**The maximum atomic spin moment and volume per atom of crystals of space group R3m from calculation**

Calculations with VASP at the r2SCAN level supply the maximum atomic spin moment and volume per atom of the 9 crystals of space group R3m assembled in the table.

```
crystal    max. spin moment of an atom (μB)  volume per atom (Å³)
CrCdTe2                                3.91                 32.79
MnCdSe2                                4.46                 27.28
CrCuS2                                 3.05                 16.33
CoCu2Ag2                               2.05                 13.93
LaFeO3                                 3.92                 12.05
NiBiO3                                 1.03                 11.57
Co3NiRu                                1.94                 11.53
HfNb2CrC4                              2.48                 11.01
VSi4C5                                 0.93                 10.63
```

The largest maximum atomic spin moment in the set belongs to MnCdSe2 (4.46 μB), and the smallest to VSi4C5 (0.93 μB). On the whole, the volume per atom and the maximum atomic spin moment rise together: where the volume per atom is larger, the maximum atomic spin moment is usually larger too. One pair that goes against it is CrCuS2 and LaFeO3. Although CrCuS2 has the larger volume per atom, 16.33 Å³ compared with 12.05 Å³, its maximum atomic spin moment of 3.05 μB is smaller than the 3.92 μB of LaFeO3. A further exception is found in NiBiO3 and HfNb2CrC4: NiBiO3 has the larger volume per atom (11.57 Å³ against 11.01 Å³), yet its maximum atomic spin moment of 1.03 μB is smaller than the 2.48 μB of HfNb2CrC4.